This table gives calculated values of the mean nearest-neighbour distance and surface energy for 12 films that contain nitrogen. All calculations were carried out with SevenNet-l3i5+D3(BJ) in SevenNet.

| crystal | crystal structure | film | mean nearest-neighbour distance (Å) | surface energy (J/m²) |
|---|---|---|---|---|
| ZnGeN2(11-20) | R3m | 4.8 Å | 1.8394 | 1.62 |
| Al5GaN6(10-10) | P31m | 4.7 Å | 1.8384 | 2.74 |
| YAl2N3(100) | P2_1/m | 16.7 Å | 1.9806 | 3.18 |
| AlGa2N3(11-20) | P3m1 | 4.7 Å | 1.8607 | 2.29 |
| Si3N4(0001) | P6_3/m | 5.9 Å | 1.6583 | 3.00 |
| ZnSiN2(11-20) | R3m | 6.1 Å | 1.7569 | 1.56 |
| Ge3N4(0001) | P6_3/m | 7.7 Å | 1.8057 | 2.28 |
| MgGeN2(11-20) | P3m1 | 9.6 Å | 1.8689 | 1.41 |
| AlN(110) | zinc blende | 15.6 Å | 1.8676 | 2.74 |
| Ga3AlN4(010) | Cm | 4.8 Å | 1.8675 | 2.19 |
| InN(10-10) | wurtzite | 9.3 Å | 2.1128 | 1.45 |
| ScAl3N4(010) | Cm | 4.8 Å | 1.8603 | 2.21 |

For this set of crystals, the surface energy neither rises nor falls consistently with the mean nearest-neighbour distance. The mean nearest-neighbour distance ranges from 1.6583 Å for Si3N4(0001) to 2.1128 Å for InN(10-10). ZnGeN2(11-20) and Al5GaN6(10-10) have nearly the same mean nearest-neighbour distance (1.8394 Å and 1.8384 Å), but clearly different values of surface energy: 1.62 J/m² and 2.74 J/m².